Calculated volume per atom and density are given for 15 crystals of space group P-3m1 that contain oxygen, using PBE as implemented in VASP. The mean atomic mass is not a calculated result but follows from the formula.

```
crystal,volume per atom (Å³),density (g/cm³),mean atomic mass (u)
MgH2O2,8.35,2.32,11.7
LiAl3O,13.36,2.58,20.8
Al3O2,12.63,2.97,22.6
Ga2O3,10.85,5.74,37.5
Al3WO2,12.11,6.78,49.5
MgBe2Te2O,17.53,4.95,52.3
Zn6O,14.18,6.83,58.3
CdSnO2,15.12,7.22,65.8
CeHf2O6,11.75,9.31,65.9
Hf2SiOF2,12.88,9.43,73.2
Ge2Sb2O,20.37,6.60,81.0
CdPbO2,16.08,9.08,87.9
YHf2O2,14.87,10.67,95.6
Ge2Bi2O,30.56,6.29,115.8
SnBi5O2,25.85,9.60,149.5
```

Where the volume per atom is larger, the mean atomic mass is usually higher too. For LiAl3O and CeHf2O6, the trend is reversed: 13.36 Å³ against 11.75 Å³ in volume per atom, but 20.8 u against 65.9 u in mean atomic mass, so the mean atomic mass of LiAl3O is lower. MgBe2Te2O and Hf2SiOF2 also deviate from this trend. Although MgBe2Te2O has the larger volume per atom (17.53 Å³ against 12.88 Å³ for Hf2SiOF2), its mean atomic mass is lower, at 52.3 u compared with 73.2 u. Volumes per atom range from 8.35 Å³ for MgH2O2 to 30.56 Å³ for Ge2Bi2O.

As PBE usually overestimates volumes slightly, the densities obtained are slightly too low.